### Calculated defect formation energy, outward shift of the neighbours and maximum shift of a host atom for germanium vacancies

For 15 germanium vacancies, the defect formation energy, outward shift of the neighbours and maximum shift of a host atom were calculated with PET-OMAD-S using UPET 0.3.1. The values are given below.

```
crystal    crystal structure                                                                               defect  defect formation energy (eV)  mean outward shift of neighbours (Å)  max. shift of a host atom (Å)
Si3Ge2Sn                Imm2                                          Ge vacancy (next to 4 Si), cell of 29 atoms                         1.049                                 -0.64                           2.40
Ge3C                    P3m1                                           Ge vacancy (site 6 of 6), cell of 31 atoms                         0.742                                 -0.02                           2.12
SiGe                      Cm                                           Ge vacancy (site 5 of 6), cell of 35 atoms                         2.857                                 -0.45                           0.99
Si3Ge7                   R3m                                           Ge vacancy (site 4 of 7), cell of 29 atoms                         2.350                                 -0.42                           0.60
Si3Ge4Sn                Pmm2                                 Ge vacancy (next to 2 Si and 2 Sn), cell of 31 atoms                         1.619                                 -0.40                           0.57
SrGe2              CdI2 type                                                         Ge vacancy, cell of 26 atoms                         0.990                                 -0.40                           0.44
SiGeSn                  P3m1                                          Ge vacancy (next to 4 Sn), cell of 23 atoms                         1.106                                 -0.43                           0.44
MgTi2GeO6                 R3                                                         Ge vacancy, cell of 39 atoms                        -0.666                                  0.07                           0.36
Si3Ge3SnC               P3m1                                           Ge vacancy (site 2 of 3), cell of 31 atoms                         2.874                                 -0.28                           0.28
AlGeAsSe              P4/mmm                                                         Ge vacancy, cell of 31 atoms                         0.109                                  0.01                           0.14
Ru4Si3Ge                  R3                                                         Ge vacancy, cell of 31 atoms                         2.520                                 -0.06                           0.13
Hf3Ge2                P4/mbm                                                         Ge vacancy, cell of 39 atoms                         3.000                                 -0.02                           0.12
Sc5Ta5Ge6                 Pm                                           Ge vacancy (site 1 of 6), cell of 31 atoms                         3.388                                 -0.04                           0.10
LaRhGe3                 Fmm2  Ge vacancy (5-fold site), +1.2% biaxial strain in the (110) plane, cell of 24 atoms                         1.727                                  0.08                           0.08
Nb3Ge                  Pm-3n                                                         Ge vacancy, cell of 31 atoms                         2.886                                  0.00                           0.02
```

Outward shift of the neighbours and maximum shift of a host atom run roughly against each other: the crystals with a larger outward shift of the neighbours mostly have a smaller maximum shift of a host atom. An exception is found for the Ge vacancy in MgTi2GeO6 and the Ge vacancy in Sc5Ta5Ge6: the Ge vacancy in MgTi2GeO6 has the larger outward shift of the neighbours of the two (0.07 Å against -0.04 Å), yet its maximum shift of a host atom is larger (0.36 Å against 0.10 Å). In terms of maximum shift of a host atom, the Ge vacancy in Si3Ge2Sn comes out on top with 2.40 Å, and the Ge vacancy in Nb3Ge at the bottom with 0.02 Å. The defect energies refer to neutral defects, with atoms exchanged with the pure elements.